## Zinc-doped crystals, calculated change in volume per atom and distance to the site's neighbours

This table holds calculated change in volume per atom and distance to the site's neighbours for 13 zinc-doped crystals. The method was CHGNet 0.3.0, and the program was the chgnet package.

```
crystal	crystal structure	defect	change in volume (%)	mean distance to neighbours (Å)
LiSn2BiO6	R3	Zn-doped, cell of 40 atoms	-3.872	1.9616
Sc3InN4	P4/mmm	Zn-doped, cell of 32 atoms	-1.589	2.2688
AlIn6Sb4P3	R3m	Zn-doped, cell of 42 atoms	-1.405	2.5185
AlGa4InSb6	P3m1	Zn-doped, cell of 36 atoms	-0.640	2.6561
Al3BAs4	R3m	Zn-doped, cell of 32 atoms	-0.259	2.4466
AlGaIn2P4	R3m	Zn-doped, cell of 32 atoms	0.231	2.4106
Pt2Ge	P31m	Zn-doped, cell of 54 atoms	0.381	2.6670
LiH	I4/mmm	Zn-doped, −1% biaxial strain in the (001) plane, cell of 54 atoms	0.538	1.9019
Co2NiSi6	I4/mmm	Zn-doped, cell of 36 atoms	0.721	2.4258
AlGaIn2O6	R3	Zn-doped, cell of 40 atoms	1.405	2.1583
MgCuSb	half-Heusler	Zn-doped, cell of 24 atoms	2.091	2.8203
MgAlInO4	Imma	Zn-doped, cell of 28 atoms	2.329	2.1433
AlInO3	R3c	Zn-doped, cell of 40 atoms	2.781	2.1276
```

The change in volume per atom spans from -3.872 % for Zn-doped LiSn2BiO6 to 2.781 % for Zn-doped AlInO3. The distance to the site's neighbours gives no useful guide to the change in volume per atom for these crystals.